This page collects calculated Debye temperature and formation energy for 6 crystals that contain oxygen. The calculations used MACE-MPA-0+D3(BJ) in MACE 0.3.16.

```
crystal                elastic Debye temperature (K)  formation energy (eV/atom)
AlGa3O6 (Cm)                                     580                      -2.376
TiSi2GeN4O2 (P1)                                 521                      -1.483
LuTaO4 (Immm)                                    430                      -3.448
LuYTa2O8 (P2)                                    391                      -3.501
ZnCdSiO4 (I2_12_12_1)                            325                      -2.085
CsRbAs2O4 (Pmc2_1)                               167                      -1.685
```

The formation energy ranges from -3.501 eV/atom for LuYTa2O8 to -1.483 eV/atom for TiSi2GeN4O2. In these crystals, Debye temperature and formation energy do not appear to be related in any clear way.